Listed here are 8 crystals of space group R3m that contain nickel with their densities of states near the Fermi level. The values come from calculations with PBEsol, run in VASP 6.6.1. All structures were first relaxed with PBE. The mean atomic mass is not a calculated result. It follows from the chemical formula.

```
crystal     DOS within 0.2 eV of the Fermi level (states/eV per atom)  mean atomic mass (u)
NiS                                                               0.5                    45
CoNiSi3Ge                                                         0.2                    46
CoNi3N                                                            1.1                    50
Ti4CrFe2Ni                                                        0.8                    52
Co3Ni2Pd2                                                         1.3                    72
CdNiSe2                                                           0.9                    82
Co3Ni2Pt3                                                         1.2                   110
Ni2Pd2Pt3                                                         1.7                   131
```

Ni2Pd2Pt3 shows the highest density of states near the Fermi level in the table (1.7 states/eV per atom), while CoNiSi3Ge shows the lowest (0.2 states/eV per atom). Crystals with a higher density of states near the Fermi level tend to have a higher mean atomic mass as well. Against the trend, NiS combines a higher density of states near the Fermi level than CoNiSi3Ge (0.5 states/eV per atom versus 0.2 states/eV per atom) with a lower mean atomic mass (45 u versus 46 u).